## Table of maximum atomic spin moment and substitution energy for cobalt-doped crystals

The table below covers 13 cobalt-doped crystals. For each one it gives the maximum atomic spin moment and substitution energy as I computed them with r2SCAN in the unnamed plane-wave code.

| crystal | crystal structure | defect | max. spin moment of an atom (μB) | substitution energy (eV) |
|---|---|---|---|---|
| BaFeO3 | P6_3/mmc | Co-doped, cell of 30 atoms | 3.810 | 0.9 |
| CrFeO3 | R-3 | Co-doped, cell of 40 atoms | 3.766 | 1.3 |
| BiFeO3 | R3c | Co-doped, cell of 30 atoms | 3.746 | 1.6 |
| LaAlO3 | R-3c | Co-doped, cell of 40 atoms | 3.051 | 5.9 |
| FeNi | P4/mmm | Co-doped, cell of 32 atoms | 2.984 | 0.0 |
| InCuO2 | R-3m | Co-doped, cell of 28 atoms | 2.884 | 1.9 |
| Fe3Ge | Fm-3m | Co-doped, cell of 32 atoms | 2.760 | −0.5 |
| GaFe3 | Fm-3m | Co-doped, cell of 32 atoms | 2.749 | −0.1 |
| InCuSe2 | I-42d | Co-doped, cell of 40 atoms | 2.302 | 1.1 |
| Sn | diamond | Co-doped, cell of 32 atoms | 1.906 | 1.9 |
| YCuO2 | R-3m | Co-doped, cell of 28 atoms | 1.854 | 0.3 |
| SiC | P3m1 | Co-doped, cell of 40 atoms | 1.048 | 3.9 |
| FeSi | CsCl type | Co-doped, cell of 32 atoms | 0.930 | 0.0 |

- I get the largest maximum atomic spin moment for Co-doped BaFeO3, 3.810 μB, and the smallest maximum atomic spin moment for Co-doped FeSi, 0.930 μB.
- I can't see any clear relation between the maximum atomic spin moment and the substitution energy in this table.
- I get a mean maximum atomic spin moment of 3.185 μB for the 6 crystals that contain oxygen and 2.097 μB for all others.

The defects are neutral, and their energies refer to atoms exchanged with the pure elements.